## Overview of density, formation energy and elastic constant C12 in crystals of three elements

For 15 crystals of three elements, we calculated the density, formation energy and elastic constant C12 with MACE-MPA-0 in MACE 0.3.16, and the results are collected below. No calculation is needed for the mean atomic mass, which is fixed by the chemical formula.

| crystal | structure | density (g/cm³) | formation energy (eV/atom) | mean atomic mass (u) | C12 (GPa) |
|---|---|---|---|---|---|
| GdTlHg | P6_3/mmc | 11.866 | -0.3215 | 187.4 | 47 |
| RbAuTe2 | P6_3/mmc | 6.668 | -0.2917 | 134.4 | 35 |
| Cd5HgTe6 | P3m1 | 5.735 | -0.4424 | 127.4 | 29 |
| Cd4Bi2O | I4/mmm | 8.680 | -0.2072 | 126.2 | 51 |
| Cu3Ag3Sn2 | P-6m2 | 9.137 | 0.0652 | 94.0 | 62 |
| TaAl2Rh | P4/mmm | 9.235 | -0.4604 | 84.5 | 159 |
| Sc2InPd | F-43m | 6.609 | -0.4822 | 77.8 | 76 |
| TlCuO2 | P-4m2 | 8.454 | -0.6312 | 75.0 | 88 |
| Ni2AgGe | Heusler | 9.253 | 0.0043 | 74.5 | 144 |
| LaAl3Pd2 | P6/mmm | 6.291 | -0.8434 | 72.1 | 57 |
| AlSb2P3 | P-6m2 | 3.936 | 0.1169 | 60.6 | 65 |
| Al4NiPt | I422 | 6.582 | -0.6169 | 60.3 | 141 |
| NbCrN2 | P4/mmm | 7.159 | -0.6492 | 43.2 | 263 |
| ZnCuO2 | P3m1 | 5.539 | -1.0414 | 40.2 | 124 |
| MgZn3O4 | P3m1 | 4.781 | -1.8708 | 35.6 | 109 |

Of all the entries, NbCrN2 comes out with the highest elastic constant C12 (263 GPa) and Cd5HgTe6 with the lowest elastic constant C12 (29 GPa). On the whole, crystals with a higher mean atomic mass have a lower elastic constant C12, though the trend is not strict. Comparing TaAl2Rh and AlSb2P3 shows an exception. The mean atomic mass is higher for TaAl2Rh (84.5 u) than for AlSb2P3 (60.6 u). The elastic constant C12, however, is higher for TaAl2Rh (159 GPa) than for AlSb2P3 (65 GPa).